**Crystals that contain cobalt: minimum optical phonon frequency, transverse speed of sound and longitudinal speed of sound**

The table lists minimum optical phonon frequency, transverse speed of sound and longitudinal speed of sound for 14 crystals that contain cobalt, calculated with SevenNet-0 in SevenNet 0.13.0.

| crystal | structure | min. optical phonon at Γ (cm⁻¹) | transverse speed of sound (km/s) | longitudinal speed of sound (km/s) |
|---|---|---|---|---|
| CoNi2Pt | P2/m | 75.71 | 2.331 | 5.1 |
| TiTaNb2Co8 | P3m1 | 55.11 | 2.233 | 5.4 |
| Co2NiRuSi8 | C2/m | -38.23 | 1.678 | 5.7 |
| FeCo2MoP2 | P-62m | 37.69 | 2.377 | 5.5 |
| Al4CoAgRu2 | R-3m | 92.45 | 2.598 | 5.6 |
| ZrMnAlCo | F-43m | 129.01 | 2.091 | 5.1 |
| Al5Co2Rh3 | C2/m | 110.86 | 2.427 | 5.7 |
| Zr3Co3Si2Ge | P-62m | 98.54 | 2.771 | 5.7 |
| CoPt2RuSi4 | Pm | 61.47 | 2.127 | 4.6 |
| Co3Ni4Cu | P2/m | 116.92 | 2.678 | 5.5 |
| TaCo2Ir | P4/mmm | 49.15 | 1.983 | 4.5 |
| CoPt7 | Fm-3m | 42.44 | 1.596 | 3.9 |
| CoCuAuPt | Pmm2 | 51.54 | 1.540 | 3.7 |
| CoRh2 | fluorite | 151.32 | 1.497 | 4.3 |

A higher transverse speed of sound generally goes with a higher longitudinal speed of sound in this set. Against this tendency, CoNi2Pt has a higher transverse speed of sound than Co2NiRuSi8 (2.331 km/s against 1.678 km/s) and still a lower longitudinal speed of sound (5.1 km/s against 5.7 km/s). Frequencies listed as negative are imaginary, which shows that the structure is not stable in this form.